Table of Fermi velocity, density and density of states near the Fermi level for crystals of space group Cmmm

This table holds the Fermi velocity, density and density of states near the Fermi level of 13 crystals of space group Cmmm. The numbers come from r2SCAN calculations run in the unnamed plane-wave code. Note the difference: the mean atomic mass is not computed. It is fixed by the formula.

| crystal | mean Fermi velocity (×10⁵ m/s) | density (g/cm³) | DOS within 0.2 eV of the Fermi level (states/eV per atom) | mean atomic mass (u) |
|---|---|---|---|---|
| PdPt3 | 3.32 | 18.939 | 1.771 | 172.91 |
| AgW3 | 5.39 | 16.920 | 0.600 | 164.85 |
| RuW | 4.92 | 16.007 | 0.439 | 142.45 |
| Ta2CuRu | 5.05 | 14.286 | 0.636 | 131.63 |
| NbW | 7.26 | 13.707 | 0.644 | 138.37 |
| VW | 4.97 | 13.352 | 0.913 | 117.39 |
| TaMo3 | 7.30 | 12.048 | 0.440 | 117.20 |
| Ta2SiGe | 7.82 | 11.913 | 0.398 | 115.65 |
| ZrHf2N | 4.27 | 10.873 | 0.417 | 115.55 |
| NbCo2Mo | 4.36 | 9.639 | 0.899 | 76.68 |
| In3Sn | 10.69 | 7.218 | 0.421 | 115.79 |
| ZrTi2O | 3.13 | 5.688 | 0.574 | 50.74 |
| Ba3Ni | 3.05 | 3.961 | 0.777 | 117.67 |

The density spans from 3.961 g/cm³ for Ba3Ni to 18.939 g/cm³ for PdPt3. Compare the mean atomic mass and density columns. Mostly, where the mean atomic mass is higher, the density is higher too. Not all crystals follow it. Ba3Ni has a higher mean atomic mass than Ta2SiGe, 117.67 u versus 115.65 u. Its density, however, is lower: 3.961 g/cm³ versus 11.913 g/cm³. Ba3Ni is less dense than Ta2SiGe because its atoms take up more room (49.331 Å³ against 16.121 Å³). This outweighs their higher mass. Density is mean atomic mass divided by volume per atom. The mean atomic mass of VW is 117.39 u. That of In3Sn is 115.79 u, almost the same. Still, their density values differ clearly: 13.352 g/cm³ and 7.218 g/cm³. 4 crystals in the table contain tungsten. Their mean density is 14.997 g/cm³. For the others, the mean is 10.507 g/cm³.